### Overview of volume per atom, formation energy and density in crystals that contain aluminium

For 12 crystals that contain aluminium, the volume per atom, formation energy and density were calculated with PBE+D3(BJ) using CP2K 2026.2, and the results are given below.

| crystal | structure | volume per atom (Å³) | formation energy (eV/atom) | density (g/cm³) |
|---|---|---|---|---|
| NaAlGa | P4/nmm | 20.96 | −0.0759 | 3.16 |
| GaAlP2 | P-4m2 | 20.28 | −0.5232 | 3.25 |
| Al4Sb3P | Pmm2 | 26.75 | −0.1975 | 3.91 |
| Al2O3 | Cmcm | 8.23 | −2.8203 | 4.12 |
| AlGa2As3 | P3m1 | 23.08 | −0.3576 | 4.69 |
| AlBSbN | R3m | 14.49 | −0.1994 | 4.97 |
| AlGa6Sb4As3 | R3m | 26.55 | −0.1665 | 5.17 |
| AlGaO3 | R-3 | 9.28 | −2.4579 | 5.18 |
| AlGaO3 | R3c | 9.26 | −2.4732 | 5.19 |
| AlGa4In3Sb8 | Cm | 31.48 | −0.0495 | 5.36 |
| Lu2AlGaO6 | C2/m | 11.13 | −2.9351 | 8.10 |
| Al3GaAu2 | Pmmm | 18.61 | −0.0688 | 8.10 |

No clear tendency links the volume per atom of these crystals to their density. The workflow computes density as mean atomic mass over volume per atom. For mass in u and volume in Å³, the factor 1.6605 converts the result to g/cm³.